Table of outward shift of the neighbours and maximum shift of a host atom for point defects in crystals that contain fluorine

This table lists the outward shift of the neighbours and maximum shift of a host atom of 7 point defects in crystals that contain fluorine, as calculated with CHGNet 0.3.0 in the chgnet package.

```
crystal	crystal structure	defect	mean outward shift of neighbours (Å)	max. shift of a host atom (Å)
NaCo5O3F5	Cm	O vacancy (site 3 of 3), cell of 27 atoms	0.293	0.44
YAgF4	R-3m	Ag vacancy, cell of 23 atoms	0.165	0.30
MnNiF4	Cmmm	F vacancy (next to 1 Mn and 2 Ni), cell of 23 atoms	0.159	0.26
Rb2CaMgF6	Fm-3m	F vacancy, cell of 29 atoms	0.112	0.17
ZrVF6	Fm-3m	V vacancy, cell of 31 atoms	0.112	0.13
KNiF3	cubic perovskite	F vacancy, cell of 39 atoms	0.053	0.11
CsTlSnF6	P3m1	F vacancy (1-fold site), cell of 26 atoms	0.041	0.70
```

For this set of crystals, maximum shift of a host atom and outward shift of the neighbours vary without any clear connection. Outward shift of the neighbours ranges from 0.041 Å for the F vacancy in CsTlSnF6 to 0.293 Å for the O vacancy in NaCo5O3F5.